# Results for crystals of space group Fm-3m: density of states near the Fermi level, longitudinal speed of sound and Debye temperature

We calculated density of states near the Fermi level, longitudinal speed of sound and Debye temperature for 17 crystals of space group Fm-3m with PBEsol in VASP, and the results are collected in the table below.

```
crystal,DOS within 0.2 eV of the Fermi level (states/eV per atom),longitudinal speed of sound (km/s),elastic Debye temperature (K)
SrCaNb2O6,0.2,7.431,541.9
HfZn3,0.3,3.941,243.7
Cu7W,1.0,4.901,342.3
YCd3,0.3,3.597,216.4
Ni7Cu,1.4,6.069,487.1
Cr3Si,0.9,7.243,551.8
HfTaIr6,0.5,5.345,414.9
Ba2ZrNbO6,0.2,6.787,522.2
Ba2TiRuO6,0.3,7.008,567.9
Zn6Mo,0.7,4.891,345.1
Ta3Nb,1.4,4.379,264.4
Co7Pt,1.2,5.797,468.3
NiCu7,0.3,5.266,391.7
TiPd7,1.1,5.164,348.2
Ba2CeRuO6,0.4,5.867,412.8
NaLaTa2O6,0.3,6.177,431.5
Ni6Cu2C,1.0,5.968,446.0
```

- In most cases a higher Debye temperature goes along with a higher longitudinal speed of sound.
- Ba2TiRuO6 and SrCaNb2O6 are a case where it does not hold. Ba2TiRuO6 has 567.9 K for Debye temperature and SrCaNb2O6 has 541.9 K, yet the longitudinal speed of sound of Ba2TiRuO6 is lower, at 7.008 km/s against 7.431 km/s.
- Likewise, Co7Pt has a higher Debye temperature than NaLaTa2O6 (468.3 K against 431.5 K), but a longitudinal speed of sound that is lower (5.797 km/s against 6.177 km/s).
- Averaged over the 5 crystals that contain oxygen, the longitudinal speed of sound is 6.654 km/s. The others average 5.213 km/s.